Comparison of crystals that contain zinc by bulk modulus, Poisson's ratio and Young's modulus

All values below come from PBEsol+U calculations in VASP and give the bulk modulus, Poisson's ratio and Young's modulus of 7 crystals that contain zinc.

```
crystal	structure	bulk modulus (GPa)	Poisson's ratio	Young's modulus (GPa)
HgZnTe2	P-4m2	46.0	0.33	48.28
Ba2ZnTeO6	Fm-3m	131.0	0.31	152.79
Zn2TeSe	P3m1	56.1	0.30	66.85
MgZnSi2Sb2As2	C2	57.7	0.29	71.96
BaSrZnTeO6	F-43m	135.3	0.29	173.29
Sr2ZnTeO6	Fm-3m	140.3	0.27	191.71
ZnSiSbAs	I2_12_12_1	63.9	0.26	90.69
```

Of all entries, Sr2ZnTeO6 has the highest Young's modulus, 191.71 GPa, and HgZnTe2 the lowest, 48.28 GPa. Every crystal holds the same rank in Young's modulus as in bulk modulus.